**Mean nearest-neighbour distance and band gap of films that contain arsenic**

We calculated the mean nearest-neighbour distance and band gap of 9 films that contain arsenic with PBE, using VASP, and collected the results in the table below.

```
crystal              crystal structure                     film  mean nearest-neighbour distance (Å)  band gap (eV)
YAs(001)                             –   12 Å, Y at the surface                               2.8705            0.0
Ta2AsP(11-20)                    P-6m2                   10.1 Å                               2.5282            0.0
B2SbAs(11-20)                      R3m                    5.4 Å                               2.1032            0.0
In5Bi3As2(100)                       –  12 Å, As at the surface                               2.9144            0.0
NiAs2(001)                        Pa-3                    5.8 Å                               2.2843            0.0
GaIn4Sb3As2(11-20)                 R3m                    9.0 Å                               2.6972            0.7
Ga2In3Sb2As3(11-20)                R3m                    8.8 Å                               2.6124            0.8
AlIn4As3P2(11-20)                  R3m                    4.2 Å                               2.5060            1.8
GaIn2AsP2(100)                    Imm2                    4.2 Å                               2.4187            1.8
```

In5Bi3As2(100) has the largest mean nearest-neighbour distance in the table, at 2.9144 Å. B2SbAs(11-20) has the smallest mean nearest-neighbour distance, at 2.1032 Å. In this set, the band gap and the mean nearest-neighbour distance seem to vary independently of each other.